**Crystals that contain lead: calculated density, mean nearest-neighbour distance and maximum zone-centre phonon frequency without LO shift**

I calculated density, mean nearest-neighbour distance and maximum zone-centre phonon frequency without LO shift for 9 crystals that contain lead with PET-OMat-S, using UPET 0.3.1. The results are collected in the table below.

```
crystal	density (g/cm³)	mean nearest-neighbour distance (Å)	max. phonon at Γ, no LO shift (cm⁻¹)
PbTiO3 (R3m)	7.774	1.9987	567.96
VPbO4 (Cmmm)	7.202	1.9932	681.56
TaPb2BiS6 (C2/m)	6.511	2.5776	379.66
SiSnPbC (Pmm2)	6.122	2.2107	846.96
Ca2SnPbO6 (I4/m)	6.049	2.1627	680.48
Cd2PbSe2S (Imm2)	5.395	2.6633	233.69
ZnSnPbSe3 (P3m1)	5.250	2.6852	206.15
MgPbS2 (P3m1)	4.248	2.5692	308.12
Mg4PbSb2P2 (P4/mmm)	4.078	2.7073	356.37
```

On the whole, a larger mean nearest-neighbour distance goes with a lower density in this table. An exception is TaPb2BiS6: its mean nearest-neighbour distance (2.5776 Å) is larger than that of Ca2SnPbO6 (2.1627 Å), yet its density (6.511 g/cm³) is higher than that of Ca2SnPbO6 (6.049 g/cm³). I record a further deviation for Cd2PbSe2S relative to MgPbS2: the mean nearest-neighbour distance of Cd2PbSe2S (2.6633 Å) is larger than that of MgPbS2 (2.5692 Å), whereas the density of Cd2PbSe2S (5.395 g/cm³) is higher than that of MgPbS2 (4.248 g/cm³). The largest value of mean nearest-neighbour distance in this set, 2.7073 Å, is that of Mg4PbSb2P2. The smallest, 1.9932 Å, is that of VPbO4.